The table below lists the density, mean nearest-neighbour distance, formation energy and density of states near the Fermi level of 12 crystals of four elements, calculated with PBE in GPAW 26.7.0.

| crystal | structure | density (g/cm³) | mean nearest-neighbour distance (Å) | formation energy (eV/atom) | DOS within 0.2 eV of the Fermi level (states/eV per atom) |
|---|---|---|---|---|---|
| TiCoCuPt | P4mm | 11.2 | 2.5756 | −0.42 | 0.440 |
| Ga2InBiAs2 | P3m1 | 5.9 | 2.6099 | −0.12 | 0.190 |
| Sr2AlIn2Pb | P3m1 | 5.7 | 3.1027 | −0.35 | 0.544 |
| TiCoCuPd | P4mm | 8.6 | 2.5535 | −0.31 | 0.448 |
| TaAlCuAg | P4mm | 10.1 | 2.6734 | −0.07 | 0.308 |
| Hf2Ti2WN5 | Imm2 | 11.0 | 2.1744 | −1.31 | 0.474 |
| CoPdSeO | R3m | 7.4 | 2.0860 | −0.31 | 0.679 |
| Pd2Pt2Si3Ge | Pm | 10.1 | 2.4550 | −0.56 | 0.289 |
| NbCrW3N5 | P3m1 | 12.7 | 2.1573 | −0.36 | 0.584 |
| Ni2PtRuSi4 | Pm | 8.1 | 2.3622 | −0.55 | 0.305 |
| MgCuBiBr | P4/mmm | 6.3 | 2.7148 | −0.14 | 0.563 |
| BaNi2GeSn | I4mm | 6.7 | 2.6255 | −0.41 | 0.671 |

Plotting the mean nearest-neighbour distance against the density of states near the Fermi level for these entries gives no recognizable trend. For the 3 entries that contain platinum, the density of states near the Fermi level averages 0.345 states/eV per atom. For all other entries it averages 0.496 states/eV per atom. The density of states near the Fermi level hardly separates CoPdSeO (0.679 states/eV per atom) from BaNi2GeSn (0.671 states/eV per atom). The mean nearest-neighbour distance does: 2.0860 Å against 2.6255 Å.